The table below lists substitution energy, change in volume per atom and distance to the site's neighbours for 13 point defects in crystals that contain indium, all calculated with r2SCAN+rVV10 in the unnamed code.

```
crystal	crystal structure	defect	substitution energy (eV)	change in volume (%)	mean distance to neighbours (Å)
AlGa2In3N6	Cm	Si-doped, cell of 36 atoms	-0.52	-0.611	1.7948
In7Pd3	Im-3m	Pt-doped, cell of 40 atoms	-0.22	0.025	2.7928
In2Ni3Se2	R-3m	Al-doped, cell of 28 atoms	0.17	1.904	2.4078
Ga3InP4	Amm2	Zn-doped, cell of 32 atoms	0.48	-1.880	2.3304
InAg3	Cu3Au type	Ge-doped, cell of 32 atoms	0.83	-0.440	2.9118
In2Te3	R-3m	P-doped, cell of 35 atoms	1.00	3.597	3.0436
In3AgP2Se2	P-4m2	Tl-doped, cell of 32 atoms	1.06	0.389	2.5981
In3AgP2Te2	P-4m2	Ge-doped, cell of 32 atoms	1.49	-0.556	2.5768
InSe	P-6m2	Na-doped, cell of 32 atoms	1.67	-0.124	2.9973
Al2In3N5	R3m	Pb-doped, cell of 40 atoms	2.49	1.122	2.2311
InAgO2	R-3m	Pb-doped, cell of 28 atoms	2.50	2.420	2.2619
ScInTe3	Cmc2_1	Mn-doped, cell of 30 atoms	2.81	-1.408	2.8837
ScAlGaInO6	R3	Mg-doped, cell of 40 atoms	4.96	-0.418	2.1116
```

The highest substitution energy in the table belongs to Mg-doped ScAlGaInO6 (4.96 eV), the lowest to Si-doped AlGa2In3N6 (-0.52 eV). In this table, the change in volume per atom and the substitution energy show no clear relation to each other. The defect energies assume atoms are exchanged with the pure elements, and the defects carry no charge.